### Values of density and mean nearest-neighbour distance calculated for crystals of three elements

The density and mean nearest-neighbour distance reported here for 11 crystals of three elements are calculated values. They were obtained with MACE, using MACE-MPA-0. The mean atomic mass is not a calculated quantity. It follows directly from the chemical formula.

| crystal | structure | mean atomic mass (u) | density (g/cm³) | mean nearest-neighbour distance (Å) |
|---|---|---|---|---|
| RbAlH4 | I-4m2 | 19 | 1.877 | 1.85 |
| LiCrF3 | P2_13 | 23 | 3.295 | 2.00 |
| BaLiH3 | cubic perovskite | 29 | 3.839 | 2.16 |
| Sc2ZnSi | P4/mmm | 46 | 4.211 | 2.86 |
| AlInBi2 | R3m | 140 | 6.425 | 2.82 |
| AlNi6Si | P4/mmm | 51 | 7.657 | 2.47 |
| HfCdO3 | cubic perovskite | 68 | 8.229 | 2.21 |
| Nb6GaGe | Pm-3 | 87 | 8.441 | 2.65 |
| CoNiCu | Cm | 60 | 8.914 | 2.47 |
| Co2NiRh | Pmm2 | 70 | 9.740 | 2.52 |
| NiPdPt2 | Pmmm | 139 | 15.874 | 2.69 |

Where the mean atomic mass is higher, the density is mostly higher too. One deviation from the trend is found when AlInBi2 is compared with CoNiCu: with a higher mean atomic mass (140 u against 60 u), AlInBi2 nevertheless has a density that is lower (6.425 g/cm³ against 8.914 g/cm³).

The greater mean atomic mass of AlInBi2 is outweighed by the larger volume per atom, 36.17 Å³ compared with 11.25 Å³ for CoNiCu, so that AlInBi2 is the less dense of the two. Among the crystals in the table, 4 contain nickel. Their mean density is 10.546 g/cm³, while that of the others is 5.188 g/cm³.